Crystals of space group P4/mmm that contain oxygen: maximum zone-centre phonon frequency without LO shift, formation energy, volume per atom and minimum optical phonon frequency

Below are maximum zone-centre phonon frequency without LO shift, formation energy, volume per atom and minimum optical phonon frequency for 9 crystals of space group P4/mmm that contain oxygen, as obtained from calculations with MACE-MPA-0 in MACE 0.3.16.

| crystal | max. phonon at Γ, no LO shift (cm⁻¹) | formation energy (eV/atom) | volume per atom (Å³) | min. optical phonon at Γ (cm⁻¹) |
|---|---|---|---|---|
| BaSnSO2 | 364.8 | −1.706 | 18.56 | −141.59 |
| BaGeSO2 | 308.0 | −1.543 | 16.91 | −295.84 |
| BaSiSO2 | 366.8 | −1.728 | 15.07 | −502.77 |
| Nd2HgSnO6 | 739.5 | −1.826 | 14.81 | −256.22 |
| InPb2SbO6 | 681.6 | −1.398 | 14.39 | −124.85 |
| SrSc2PbO6 | 606.0 | −2.532 | 14.13 | −113.56 |
| Nd2HgGeO6 | 792.6 | −1.916 | 13.69 | −283.49 |
| SrCaRu2O6 | 679.0 | −1.846 | 12.40 | −107.77 |
| Sr3Ti2RuO9 | 688.9 | −2.834 | 12.38 | −37.52 |

InPb2SbO6 has the highest formation energy, at −1.398 eV/atom. Sr3Ti2RuO9 has the lowest, at −2.834 eV/atom. Where the formation energy is higher, the volume per atom is usually larger too. The tendency does not hold for InPb2SbO6 compared with BaSnSO2. With formation energy values of −1.398 eV/atom and −1.706 eV/atom, their volumes per atom are 14.39 Å³ and 18.56 Å³, so the volume per atom of InPb2SbO6 is smaller. Mean formation energy: −2.404 eV/atom for the 3 crystals that contain strontium, −1.686 eV/atom for the remaining ones.

Phonon frequencies below zero in this table are imaginary frequencies. They show that the structure is unstable in this form.